# Crystals of space group P4/mmm and their calculated band gaps

The following table presents calculated values of the band gaps for 15 crystals of space group P4/mmm. The calculations were performed in GPAW 26.7.0 with HSE06@PBE. Prior to these calculations, the crystal structures were relaxed with PBE. It should be kept in mind that the mean atomic mass follows from the formula and is therefore not an outcome of the calculations.

| crystal | band gap (eV) | mean atomic mass (u) |
|---|---|---|
| Rb2SnPbI6 | 1.3 | 125.8 |
| BaCaF4 | 8.3 | 42.2 |
| LiTlBr2 | 2.5 | 92.8 |
| K2SnPbI6 | 1.3 | 116.6 |
| ZrHfPb2O6 | 3.5 | 78.0 |
| ZrSnPb2O6 | 3.5 | 72.0 |
| TaBrO2 | 3.0 | 73.2 |
| HfAl2PbO6 | 3.5 | 53.6 |
| LiInF2 | 1.4 | 39.9 |
| Cs3K2Cl5 | 6.2 | 65.4 |
| Li4SO | 3.8 | 12.6 |
| KLiBr2 | 4.0 | 51.5 |
| ZrHf3O8 | 5.4 | 62.9 |
| Cs2SnPbI6 | 1.3 | 135.3 |
| Rb4SeS | 2.7 | 75.5 |

A mean band gap of 1.3 eV is found for the 3 crystals that contain iodine, compared with 4.0 eV for the rest of the table. A tendency can be observed for the band gap to be smaller in crystals whose mean atomic mass is higher, though not without exceptions. ZrHfPb2O6 departs from this tendency: its mean atomic mass is higher than that of LiInF2 (78.0 u against 39.9 u), yet its band gap is larger (3.5 eV against 1.4 eV).